Calculated elastic constant C33, minimum optical phonon frequency and maximum zone-centre phonon frequency without LO shift for crystals of three elements

Below are 16 crystals of three elements with their elastic constant C33, minimum optical phonon frequency and maximum zone-centre phonon frequency without LO shift, all computed at the r2SCAN+D3(BJ)-ATM level using the unnamed code.

| crystal | structure | C33 (GPa) | min. optical phonon at Γ (cm⁻¹) | max. phonon at Γ, no LO shift (cm⁻¹) |
|---|---|---|---|---|
| TaNbN2 | P-6m2 | 690 | 151 | 673.9 |
| TiSiO4 | P-42_1m | 608 | 62 | 887.5 |
| Sc4InN5 | I4/m | 386 | 173 | 566.2 |
| Al2PN | R3m | 305 | 161 | 664.3 |
| ScAlO3 | R3c | 264 | 243 | 727.1 |
| ScInO3 | R3c | 246 | 147 | 642.8 |
| Al3AsP2 | P3m1 | 174 | 83 | 448.6 |
| ScInN2 | P3m1 | 162 | 127 | 575.7 |
| TiAl2Ag | P4/mmm | 142 | 101 | 304.1 |
| Al3Sb2As | P3m1 | 135 | 35 | 367.3 |
| LiAuO | I4/mmm | 99 | 53 | 582.6 |
| In2SbP | P-4m2 | 81 | 49 | 283.8 |
| ZnCdSe2 | P-4m2 | 80 | 53 | 201.7 |
| Au2BrF | I4_1md | 57 | 48 | 399.1 |
| MoTeSe | R3m | 39 | 140 | 322.9 |
| GeSeS | P3m1 | 28 | 150 | 364.4 |

Of all entries, TaNbN2 has the highest elastic constant C33, at 690 GPa, and GeSeS the lowest, at 28 GPa. As the maximum zone-centre phonon frequency without LO shift rises, the elastic constant C33 mostly rises too, though not in every case. Despite a maximum zone-centre phonon frequency without LO shift of 399.1 cm⁻¹, higher than the 304.1 cm⁻¹ of TiAl2Ag, Au2BrF has an elastic constant C33 of 57 GPa, which is lower than the 142 GPa of TiAl2Ag. Averaged over the 4 entries that contain nitrogen, the elastic constant C33 is 386 GPa. For the rest it is 163 GPa.